The net spin moment per atom and mean nearest-neighbour distance of crystals that contain manganese

The values in the table were not taken from experiment but calculated with PBE in VASP: they gave the net spin moment per atom and mean nearest-neighbour distance of 12 crystals that contain manganese.

```
crystal,structure,net moment per atom (μB),mean nearest-neighbour distance (Å)
Mn3Zn2CdTe6,P312,1.142,2.89
Li3Mn,P4/mmm,0.000,2.78
Mn3CoTe4,P-3m1,1.661,2.76
Mn2CuAuSb2,Cm,0.000,2.66
MnCoNi3Pt3,P-4m2,1.123,2.59
MnAlInNi,P4mm,0.660,2.59
Mn3Ni5,Im-3m,1.754,2.50
Mn3Co2Ni,P4/mmm,2.148,2.49
MnZnCl4,Cmmm,0.833,2.46
MnZnSeS,P3m1,1.250,2.44
Sc2MnFeO6,Fm-3m,0.508,2.01
MnCoB2,Pmn2_1,0.487,1.97
```

In this set, the mean nearest-neighbour distance ranged from 1.97 Å for MnCoB2 to 2.89 Å for Mn3Zn2CdTe6. We found no clear connection between mean nearest-neighbour distance and net spin moment per atom among these crystals. The calculations said nothing about whether every one of these crystals can be synthesised. Some are known only as predictions.